**A table of minimum direct gap, ionisation energy and electron affinity for films that contain nitrogen**

In the following table, 9 films that contain nitrogen are compared by their minimum direct gap, ionisation energy and electron affinity, each value calculated with rev-vdW-DF2 in CP2K. Structural relaxation had already been done with PBEsol, and the calculations use those structures.

```
crystal          crystal structure    film  minimum direct gap (eV)  ionisation energy (eV)  electron affinity (eV)
Sc4InN5(001)                  I4/m   4.5 Å                      1.5                    4.12                    2.62
TaNO(001)                     C2/m  12.8 Å                      1.8                    6.27                    4.58
Si3N4(0001)                 P6_3/m   4.4 Å                      1.3                    5.97                    4.74
CaScTlN2(11-20)                R3m   6.8 Å                      1.3                    3.94                    2.69
Ga3AlN4(11-20)                P3m1   4.7 Å                      1.4                    5.74                    4.36
MgSnN2(11-20)                 P3m1   3.4 Å                      1.4                    5.85                    4.56
Sc2InN3(10-10)               P-3m1  11.2 Å                      0.3                    3.94                    3.74
MgSiN2(110)                  I-42d   4.9 Å                      2.1                    5.26                    3.34
CsCSN(100)                    Pnma  11.9 Å                      3.9                    5.45                    1.61
```

Si3N4(0001) has the largest electron affinity in the table, 4.74 eV, and CsCSN(100) the smallest electron affinity, 1.61 eV. In most cases, a crystal with a higher ionisation energy also has a larger electron affinity. CsCSN(100) and Sc2InN3(10-10) run against this tendency: the ionisation energy of CsCSN(100) is higher (5.45 eV against 3.94 eV), yet its electron affinity is smaller (1.61 eV against 3.74 eV).